### Calculated volume per atom, maximum zone-centre phonon frequency without LO shift and Young's modulus of crystals that contain gallium

This table contains 19 crystals that contain gallium together with their volume per atom, maximum zone-centre phonon frequency without LO shift and Young's modulus, each calculated with PET-OMat-S as implemented in UPET 0.3.1.

```
crystal,volume per atom (Å³),"max. phonon at Γ, no LO shift (cm⁻¹)",Young's modulus (GPa)
Ga2Pb (cubic Laves),23.92,165,4.0
GaCuSi (half-Heusler),16.20,270,36.4
GaInBiSb (R3m),35.16,173,42.0
GaIn5Sb6 (Pm),35.45,185,46.4
AgGaS2 (I-42d),22.11,333,54.6
Al4GaHgSe8 (F-43m),23.55,332,57.3
ZnGa4Ni (C2/m),17.06,235,65.1
AlGa5Sb6 (P31m),30.07,290,68.5
GaIn2As2P (Imm2),26.49,305,76.6
GaIn2SbN2 (Imm2),19.51,517,92.3
Li2La2GaSi2 (Cmc2_1),21.72,423,93.4
La4Ga2N5 (C2/m),17.96,672,94.8
Al3Ga3AsP5 (P1),21.30,427,116.6
Al2GaP3 (Imm2),20.88,431,120.3
AlGa2P3 (P3m1),20.87,431,121.1
MgCr4Ga (P4/nmm),13.54,321,157.9
Ta3Cr3Ga2 (Pmm2),15.04,263,215.2
AlGa5N6 (Cm),11.56,704,281.6
Sc4Ga3N7 (C2/m),10.86,665,283.3
```

For most pairs of crystals in the table, the one with the higher Young's modulus also has the higher maximum zone-centre phonon frequency without LO shift. Ta3Cr3Ga2 and GaIn2SbN2 do not follow this trend. Ta3Cr3Ga2 has the higher Young's modulus (215.2 GPa against 92.3 GPa), but its maximum zone-centre phonon frequency without LO shift is lower (263 cm⁻¹ against 517 cm⁻¹). A further exception is MgCr4Ga: its Young's modulus of 157.9 GPa is higher than that of La4Ga2N5 (94.8 GPa), yet its maximum zone-centre phonon frequency without LO shift of 321 cm⁻¹ is lower than that of La4Ga2N5 (672 cm⁻¹). Of the crystals in the table, Sc4Ga3N7 has the highest Young's modulus (283.3 GPa) and Ga2Pb the lowest Young's modulus (4.0 GPa).